**Table of band gap and electron affinity for films that contain arsenic**

This table covers 7 films that contain arsenic. For each crystal it gives band gap and electron affinity, as calculated with HSEsol in the unnamed code. Relaxation of the structures was done separately, with PBE.

| crystal | crystal structure | film | band gap (eV) | electron affinity (eV) |
|---|---|---|---|---|
| Al9SbAs2N6(100) | – | 10 Å, Sb at the surface | 1.994 | 3.7 |
| AlGa2In2As5(11-20) | R3m | 8.4 Å | 1.665 | 3.8 |
| GaIn2Sb2As(010) | Cm | 9.0 Å | 1.343 | 3.7 |
| GaInAs2(11-20) | R3m | 6.3 Å | 0.916 | 4.4 |
| AlIn4Sb3As2(11-20) | R3m | 6.8 Å | 0.793 | 4.4 |
| Ga3SbAs2(11-20) | P3m1 | 6.3 Å | 0.762 | 4.5 |
| InAs(110) | zinc blende | 19.6 Å | 0.720 | 4.5 |

A larger band gap mostly goes with a smaller electron affinity. This is a tendency, not a strict rule. One exception is AlGa2In2As5(11-20). Its band gap of 1.665 eV exceeds the 1.343 eV of GaIn2Sb2As(010). Its electron affinity, 3.8 eV, is nevertheless larger than the 3.7 eV of GaIn2Sb2As(010). In the table, 3 crystals contain aluminium. Their mean band gap is 1.484 eV, against 0.935 eV for the rest. The band gap ranges from 0.720 eV for InAs(110) to 1.994 eV for Al9SbAs2N6(100).